The table lists the density of states near the Fermi level and mean nearest-neighbour distance of 9 crystals of space group Cmmm, calculated with r2SCAN+D3(BJ)-ATM in the unnamed plane-wave code. The mean atomic mass is obtained from the formula alone and is not an outcome of the calculations.

| crystal | DOS within 0.2 eV of the Fermi level (states/eV per atom) | mean atomic mass (u) | mean nearest-neighbour distance (Å) |
|---|---|---|---|
| Ta2S5 | 0.49 | 74.6 | 2.38 |
| Ta2Se5 | 0.56 | 108.1 | 2.49 |
| TiAl2 | 0.39 | 33.9 | 2.71 |
| NbSiO4 | 0.19 | 30.8 | 1.82 |
| Hf3MoN4 | 0.22 | 85.9 | 2.21 |
| ZrHf3N4 | 0.31 | 85.3 | 2.25 |
| TiIrO4 | 0.37 | 50.7 | 1.97 |
| Hf3TiN4 | 0.37 | 79.9 | 2.22 |
| CuBiH4 | 0.18 | 46.1 | 1.76 |

The density of states near the Fermi level ranges from 0.18 states/eV per atom for CuBiH4 to 0.56 states/eV per atom for Ta2Se5. There is a general tendency for the mean nearest-neighbour distance to be larger where the density of states near the Fermi level is higher. Compare TiIrO4 (density of states near the Fermi level 0.37 states/eV per atom, mean nearest-neighbour distance 1.97 Å) with ZrHf3N4 (density of states near the Fermi level 0.31 states/eV per atom, mean nearest-neighbour distance 2.25 Å). The density of states near the Fermi level is higher for TiIrO4, but the mean nearest-neighbour distance is smaller, contrary to the tendency.